# Point defects in crystals that contain cobalt and their change in volume per atom and distance to the site's neighbours

All entries are calculated values: the change in volume per atom and distance to the site's neighbours of 12 point defects in crystals that contain cobalt, computed with CHGNet 0.3.0 using the chgnet package.

```
crystal     crystal structure                                                               defect  change in volume (%)  mean distance to neighbours (Å)
CoF2                 P4_2/mnm  In-doped, −1.6% biaxial strain in the (001) plane, cell of 24 atoms                  2.77                            2.121
CoNiPt2Si4                 Pm                      25% Ag, +0.5% biaxial strain in the (001) plane                  2.41                            2.705
CaCo2As2               I4/mmm                                                               25% Cu                  2.38                            2.434
Fe3CoNi8                 Pmmm                                                             12.5% Al                  2.03                            2.520
Co                        hcp                                                             4.17% Pt                  2.00                            2.565
TiCo2             cubic Laves                                                             12.5% Zr                  1.92                            2.874
GaFeCo2               Heusler                                           Cd-doped, cell of 32 atoms                  1.84                            2.606
FeCoB2                  I-4m2                                                             12.5% Cu                  0.80                            2.233
Co3Ir                    Cmmm                                                             4.17% Zn                  0.69                            2.608
Mg2CoO4                spinel                                           Ni-doped, cell of 28 atoms                  0.31                            1.872
CoCu2Ag                  P3m1                                                             11.1% Fe                  0.16                            2.676
TiAlCo2                P4/mmm                                                             12.5% Fe                 -0.52                            2.534
```

Within this set, the change in volume per atom gives no useful indication of the distance to the site's neighbours. The change in volume per atom ranges from -0.52 % for TiAlCo2 with 12.5% Fe to 2.77 % for In-doped CoF2.